# Computed band gap on the k-point mesh and volume per atom of selected crystals that contain potassium

Listed here are 17 crystals that contain potassium together with their band gap on the k-point mesh and volume per atom. The values come from PBE+U calculations run in VASP. Gaps under 0.1 eV are given as zero.

| crystal | gap on the k-point mesh (eV) | volume per atom (Å³) |
|---|---|---|
| KV8O13 (P1) | 0.99 | 11.7 |
| K2Nb5FeO15 (Cmmm) | 1.40 | 13.5 |
| K4ZnNi3F12 (Im-3m) | 4.61 | 13.6 |
| K2MnCoF6 (P2_1/m) | 3.33 | 14.7 |
| K3CaNi2F9 (P4/mmm) | 5.04 | 15.0 |
| KGd3F10 (Fm-3m) | 6.69 | 15.0 |
| K3MnZn2F9 (P6_3/mmc) | 3.18 | 15.2 |
| RbKCo2F8 (Pmmn) | 2.26 | 15.3 |
| KNaCoO2 (Cccm) | 1.36 | 15.4 |
| KMnSiO4 (P1) | 1.09 | 15.5 |
| K2CrAs2O8 (Pba2) | 1.01 | 16.8 |
| KMnSO4 (Pnma) | 1.36 | 17.1 |
| K3NaCo2F8 (P-3m1) | 3.35 | 17.5 |
| KInCoF6 (Imma) | 2.42 | 17.9 |
| RbKCo2O4 (P-1) | 1.45 | 18.0 |
| K6TiV2F18 (P-3m1) | 2.02 | 18.2 |
| KVTeO4 (P6_3) | 1.66 | 19.0 |

The band gap on the k-point mesh ranges from 0.99 eV for KV8O13 to 6.69 eV for KGd3F10. Knowing the volume per atom of a crystal here says little about its band gap on the k-point mesh. The 9 crystals that contain fluorine have a mean band gap on the k-point mesh of 3.66 eV, while the others have a mean of 1.29 eV.